For this exercise we take 10 point defects in crystals that contain magnesium and tabulate their outward shift of the neighbours, defect formation energy and maximum shift of a host atom. Every value was calculated with PET-OMAD-S, using UPET.

```
crystal	crystal structure	defect	mean outward shift of neighbours (Å)	defect formation energy (eV)	max. shift of a host atom (Å)
La6MgAl	P4/mmm	Al vacancy, cell of 31 atoms	0.156	1.5	0.2
CaMgHf2P4	P4/mmm	Ca-on-Hf antisite, cell of 64 atoms	0.132	0.9	0.2
MgAlGaSe4	I-4	Ga-on-Al antisite, cell of 35 atoms	0.018	0.6	0.0
MgZnCdO3	P3m1	Zn-on-Mg antisite, cell of 24 atoms	0.017	2.8	0.0
MgPbTeSe	R3m	Se vacancy, cell of 27 atoms	-0.017	2.6	0.4
Li2Mg3Au	P-3m1	Li-on-Mg antisite (14-fold site), cell of 36 atoms	-0.030	0.1	0.1
Mg3CdCu8	P-4m2	Cu-on-Mg antisite (next to 12 Cu and 4 Mg), cell of 24 atoms	-0.038	0.8	0.1
MgHfOs2C4	P4mm	Hf-on-Mg antisite, cell of 32 atoms	-0.051	-2.8	0.1
MgZnCdTe3	P3m1	Zn-on-Cd antisite, cell of 24 atoms	-0.132	0.0	0.1
MgZnCd2O4	Pm	Zn-on-Cd antisite (site 1 of 2), cell of 32 atoms	-0.182	-0.9	0.2
```

Looking down the outward shift of the neighbours column, the values run from -0.182 Å for the Zn-on-Cd antisite in MgZnCd2O4 up to 0.156 Å for the Al vacancy in La6MgAl. The defect formation energy and the outward shift of the neighbours broadly rise together: the crystals with a higher defect formation energy are, for the most part, those with a larger outward shift of the neighbours. This does not hold for every pair. Although the defect formation energy of the Zn-on-Mg antisite in MgZnCdO3 (2.8 eV) is higher than that of the Al vacancy in La6MgAl (1.5 eV), the outward shift of the neighbours of the Zn-on-Mg antisite in MgZnCdO3 is smaller: 0.017 Å against 0.156 Å. A further case runs against the trend. For the Se vacancy in MgPbTeSe the defect formation energy is 2.6 eV and for the Ca-on-Hf antisite in CaMgHf2P4 it is 0.9 eV, so the Se vacancy in MgPbTeSe has the higher defect formation energy. Even so, the outward shift of the neighbours of the Se vacancy in MgPbTeSe, -0.017 Å, is smaller than the 0.132 Å of the Ca-on-Hf antisite in CaMgHf2P4. Averaged over the 3 crystals that contain zinc, the outward shift of the neighbours comes to -0.099 Å, compared with 0.024 Å for the rest.

We treat the defects as neutral and quote their energies for exchange of atoms with the pure elements.